**Results for crystals of space group P1 that contain tin: volume per atom and band gap**

This table gives the volume per atom and band gap of 9 crystals of space group P1 that contain tin as calculated with r2SCAN in VASP 6.6.1. Unlike the other columns, the mean atomic mass needs no calculation. It is fixed by the chemical formula.

| crystal | mean atomic mass (u) | volume per atom (Å³) | band gap (eV) |
|---|---|---|---|
| In2CdSnAs3P | 89.6 | 27.75 | 0.00 |
| Si3Ge2Sn3 | 73.2 | 23.73 | 0.00 |
| Si2Sn2Se7S | 73.2 | 29.02 | 2.02 |
| Si3Ge2SnPb2C4 | 67.6 | 17.32 | 0.00 |
| Si3SnSe7S | 65.7 | 27.49 | 2.27 |
| Si3Ge2Sn2PbC4 | 60.2 | 16.87 | 0.00 |
| Zn4SiGeSn2N8 | 44.5 | 12.11 | 1.66 |
| SiGeSnO6 | 35.0 | 14.36 | 3.71 |
| Mg3Si2Ge2SnN8 | 31.6 | 11.84 | 2.19 |

The volume per atom spans from 11.84 Å³ for Mg3Si2Ge2SnN8 to 29.02 Å³ for Si2Sn2Se7S. As a rule, where the mean atomic mass is higher, the volume per atom is larger too. The tendency does not hold for In2CdSnAs3P compared with Si2Sn2Se7S. With 89.6 u its mean atomic mass is higher than the 73.2 u of Si2Sn2Se7S, while its volume per atom of 27.75 Å³ is smaller than 29.02 Å³. A mean volume per atom of 16.04 Å³ is found for the 6 crystals that contain germanium, compared with 28.09 Å³ for all others.